We calculated volume per atom, density, density of states near the Fermi level and Fermi velocity for 12 crystals of two elements with revTPSS, running VASP 6.6.1. The values follow.

| crystal | structure | volume per atom (Å³) | density (g/cm³) | DOS within 0.2 eV of the Fermi level (states/eV per atom) | mean Fermi velocity (×10⁵ m/s) |
|---|---|---|---|---|---|
| LaCd | CsCl type | 29.09 | 7.17 | 1.3 | 3.3 |
| FePd | CsCl type | 13.62 | 9.89 | 1.2 | 3.0 |
| Al2W | antifluorite | 18.48 | 7.12 | 1.1 | 3.9 |
| CoPd | WC type | 12.81 | 10.71 | 1.0 | 3.5 |
| TaGe | zinc blende | 24.34 | 8.65 | 0.8 | 4.0 |
| FeNi3 | Cu3Au type | 10.61 | 9.07 | 0.7 | 3.2 |
| YO | rock salt | 13.79 | 6.32 | 0.4 | 8.7 |
| AlAs | rock salt | 18.09 | 4.68 | 0.4 | 7.4 |
| ZrN | rock salt | 12.03 | 7.26 | 0.3 | 10.2 |
| NbN | wurtzite | 13.29 | 6.68 | 0.3 | 2.9 |
| GaN | WC type | 10.00 | 6.95 | 0.2 | 5.1 |
| NbN | NiAs type | 10.87 | 8.17 | 0.2 | 4.3 |

Crystals with a higher density of states near the Fermi level mostly have a larger volume per atom as well. CoPd and AlAs go against this tendency. The density of states near the Fermi level of CoPd is 1.0 states/eV per atom and that of AlAs is 0.4 states/eV per atom, but the volume per atom of CoPd, 12.81 Å³, is smaller than that of AlAs, 18.09 Å³. The volume per atom averages 11.55 Å³ among the 4 crystals that contain nitrogen and 17.60 Å³ among the rest.